Below are the volume per atom and formation energy of 11 crystals that contain lead. These were computed, not measured. We used MACE-MPA-0+D3(BJ) as run in MACE. Unlike the other columns, the mean atomic mass was not computed. It was derived from the formula.

| crystal | volume per atom (Å³) | mean atomic mass (u) | formation energy (eV/atom) |
|---|---|---|---|
| PbSbS2Br (C2/m) | 28.327 | 95 | -0.659 |
| Hg2Pb3SeS4 (R3m) | 24.396 | 123 | -0.415 |
| BaZr2PbO6 (Amm2) | 15.044 | 62 | -3.061 |
| HfPbO3 (Amm2) | 14.369 | 87 | -2.790 |
| ZrHfSn2Pb4O12 (Amm2) | 14.271 | 76 | -2.166 |
| Zr2TiSnPb4O12 (I4mm) | 14.107 | 68 | -2.344 |
| ZrTiPb2O6 (Pmm2) | 14.025 | 65 | -2.566 |
| ZnCdPbO4 (Pmma) | 13.801 | 64 | -1.282 |
| Nb2PbSb2O9 (I4/mmm) | 13.375 | 56 | -2.039 |
| ZrTi2Pb3O9 (Cmmm) | 13.153 | 64 | -2.524 |
| MgZrHfPbO6 (I-4) | 12.972 | 60 | -2.883 |

PbSbS2Br had the largest volume per atom in the table, 28.327 Å³. MgZrHfPbO6 had the smallest, 12.972 Å³. Volume per atom and mean atomic mass tended to rise together. A larger volume per atom usually came with a higher mean atomic mass.

The tendency failed for BaZr2PbO6 and Zr2TiSnPb4O12. BaZr2PbO6 had a larger volume per atom (15.044 Å³ against 14.107 Å³). But its mean atomic mass of 62 u was lower than the 68 u of Zr2TiSnPb4O12. Among the crystals that contain zirconium, 6 in all, the volume per atom averaged 13.929 Å³. The remaining crystals averaged 18.854 Å³. A calculation of this kind says nothing on whether a crystal can be made. Some of these are known only on paper.